# Elastic constant C11 and lattice parameter c for a set of crystals with the rutile structure

Here we collect calculated elastic constant C11 and lattice parameter c for 6 crystals with the rutile structure. The calculations used SevenNet-0 and were run in SevenNet 0.13.0.

```
crystal	C11 (GPa)	c (Å)
NbO2	295	2.909
SiO2	444	2.695
SnO2	207	3.242
IrO2	267	3.185
HfO2	246	3.228
GeO2	257	2.909
```

Looking at the lattice parameter c column, the largest value is 3.242 Å for SnO2 and the smallest is 2.695 Å for SiO2. The lattice parameter c and the elastic constant C11 tend to move in opposite directions here: a larger lattice parameter c usually comes with a lower elastic constant C11. Compare IrO2 with GeO2. Although IrO2 has the larger lattice parameter c (3.185 Å versus 2.909 Å), its elastic constant C11 of 267 GPa is higher than the 257 GPa of GeO2. The series SiO2 2.695 Å, GeO2 2.909 Å, SnO2 3.242 Å replaces one element by the next one down its group each time. The lattice parameter c goes up at each step.